## Computed Debye temperature and elastic constant C44, crystals of space group R3 that contain oxygen

The table below lists the Debye temperature and elastic constant C44 of 10 crystals of space group R3 that contain oxygen, which we calculate with SevenNet-l3i5 in SevenNet 0.13.0.

```
crystal	elastic Debye temperature (K)	C44 (GPa)
CdBiO3	262.34	25.9
KLiTa2O6	284.10	9.9
LiTaNbAgO6	331.56	22.6
Zn3TeO6	358.77	24.0
BaHfFe2O6	375.14	32.8
LiTa2AgO6	381.90	47.9
ScIn3O6	445.32	60.6
MgZnGeSnO6	476.79	37.2
MgZnGe2O6	555.61	47.2
ScAl2InO6	650.02	87.2
```

ScAl2InO6 shows the highest elastic constant C44 in the table, at 87.2 GPa, while KLiTa2O6 has the lowest, at 9.9 GPa. As a rule, where the Debye temperature is higher, the elastic constant C44 is higher too. The tendency does not hold for LiTaNbAgO6 and CdBiO3. With 331.56 K against 262.34 K, LiTaNbAgO6 has the higher Debye temperature, yet its elastic constant C44 (22.6 GPa) is lower than that of CdBiO3 (25.9 GPa).